Basal-plane phonon-limited electron mobility at 300 K and basal-plane phonon-limited hole mobility at 300 K for a set of crystals that contain yttrium: calculated values

For 6 crystals that contain yttrium, the basal-plane phonon-limited electron mobility at 300 K and basal-plane phonon-limited hole mobility at 300 K were calculated with r2SCAN using VASP. The results are collected in the following table. For the mobility, the bands were fitted to HSE06 in VASP, and the electron–phonon couplings come from a GGA in Quantum ESPRESSO. The mean atomic mass requires no calculation of the crystal, as it is fixed by the chemical formula.

```
crystal	structure	basal-plane phonon-limited electron mobility at 300 K (cm²/(V s))	mean atomic mass (u)	basal-plane phonon-limited hole mobility at 300 K (cm²/(V s))
YAgS2	P3m1	19.4	65.22	8.9
YAgSe2	P3m1	25.3	88.68	38.2
YN	P6_3/mmc	118.8	51.46	75.8
YScIn2N4	R3m	215.1	52.44	134.4
YSc2InN4	P4mm	323.0	43.71	173.3
Y2AlInN4	P3m1	561.0	46.96	26.6
```

The highest basal-plane phonon-limited electron mobility at 300 K in the table belongs to Y2AlInN4 (561.0 cm²/(V s)), the lowest to YAgS2 (19.4 cm²/(V s)). Across the table, the basal-plane phonon-limited electron mobility at 300 K tends to decrease as the mean atomic mass increases, though not in every case. Not every pair follows the trend, however. YAgSe2 has a higher mean atomic mass than YAgS2, with 88.68 u compared with 65.22 u, but its basal-plane phonon-limited electron mobility at 300 K of 25.3 cm²/(V s) is higher than the 19.4 cm²/(V s) of YAgS2. The 3 crystals that contain indium have a mean basal-plane phonon-limited electron mobility at 300 K of 366.4 cm²/(V s), compared with 54.5 cm²/(V s) for the remaining ones.